Calculated bulk modulus, volume per atom and Young's modulus of crystals of space group C2 that contain oxygen

This table gives calculated bulk modulus, volume per atom and Young's modulus for 7 crystals of space group C2 that contain oxygen. The calculations used MACE-MPA-0+D3(BJ) and were run in MACE. The mean atomic mass is set by the formula alone, not by the calculations.

```
crystal,bulk modulus (GPa),mean atomic mass (u),volume per atom (Å³),Young's modulus (GPa)
P4S3O3,21,27,19.0,24.76
Al3AsP2O12,32,23,13.3,68.89
Si3CO8,37,19,11.6,102.71
ZnCdP2O7,119,32,11.7,118.39
LaYNb2O8,130,45,13.3,144.09
LaYTaNbO8,139,52,13.2,160.96
LaYTa2O8,148,60,13.1,173.82
```

LaYTa2O8 has the highest bulk modulus in the table, at 148 GPa. P4S3O3 has the lowest bulk modulus, at 21 GPa. Each crystal has the same rank by Young's modulus as by bulk modulus. In the table, 3 crystals contain lanthanum. Their mean bulk modulus is 139 GPa, compared with 52 GPa for the rest.